The 8 nitrogen-doped crystals in the following table are characterised by their substitution energy, change in volume per atom and distance to the site's neighbours, each value being the result of a calculation with SevenNet-0 in SevenNet.

```
crystal    crystal structure                                                              defect  substitution energy (eV)  change in volume (%)  mean distance to neighbours (Å)
SnSiO4                  Cmmm                                           N-doped, cell of 24 atoms                     4.532                   1.1                           1.7726
SiC                   P6_3mc                                           N-doped, cell of 32 atoms                    -1.483                  -0.6                           1.9075
BaSrTa2O6             P4/mmm                                           N-doped, cell of 40 atoms                     1.857                   0.1                           1.9548
ZrGeO4                  F222  N-doped, +1.5% biaxial strain in the (110) plane, cell of 30 atoms                     4.812                   0.3                           1.9751
Mg3ZnO4                 Pmm2                                           N-doped, cell of 32 atoms                     4.945                   0.9                           2.0663
Cr23C6                 Fm-3m                                           N-doped, cell of 29 atoms                    -0.292                  -0.3                           2.0809
Sc2O3                   R-3c                                           N-doped, cell of 40 atoms                     5.123                   0.7                           2.1184
SnO2                  rutile    N-doped, +2% biaxial strain in the (001) plane, cell of 24 atoms                     4.441                   0.6                           2.1290
```

A tendency can be seen between the two properties, in that a larger change in volume per atom usually comes with a higher substitution energy. The tendency does not hold everywhere. Compared with N-doped Sc2O3, N-doped SnSiO4 has the larger change in volume per atom (1.1 % against 0.7 %) but a substitution energy that is lower, 4.532 eV against 5.123 eV.

The defects considered here are neutral, and their energies refer to atoms exchanged with the pure elements.